Using PBE in VASP 6.6.1, the density of states near the Fermi level and work function were calculated for 7 films with (010) faces that contain oxygen, and these values make up the table below. Before these calculations, the structures of the crystals had been relaxed with a different method, PBEsol.

| crystal | crystal structure | film | DOS within 0.2 eV of the Fermi level (states/eV per atom) | work function (eV) |
|---|---|---|---|---|
| HfWO4(010) | Pmmm | 17.1 Å | 0.64 | 3.301 |
| LiNb2O5(010) | Pmmn | 18.2 Å | 0.16 | 3.318 |
| Hf3Sn3Se2O10(010) | – | 10 Å, Se at the surface | 0.08 | 4.315 |
| IrWO4(010) | Cmmm | 10.0 Å | 0.41 | 4.716 |
| TiWO4(010) | Cmmm | 13.7 Å | 0.64 | 4.769 |
| NbWO4(010) | Cmmm | 3.5 Å | 0.53 | 5.074 |
| TaCrO4(010) | Cmmm | 13.1 Å | 0.11 | 5.193 |

The 4 crystals that contain tungsten have a mean density of states near the Fermi level of 0.56 states/eV per atom, compared with 0.12 states/eV per atom for the rest. The work function does not follow the density of states near the Fermi level in any obvious pattern across this set of crystals.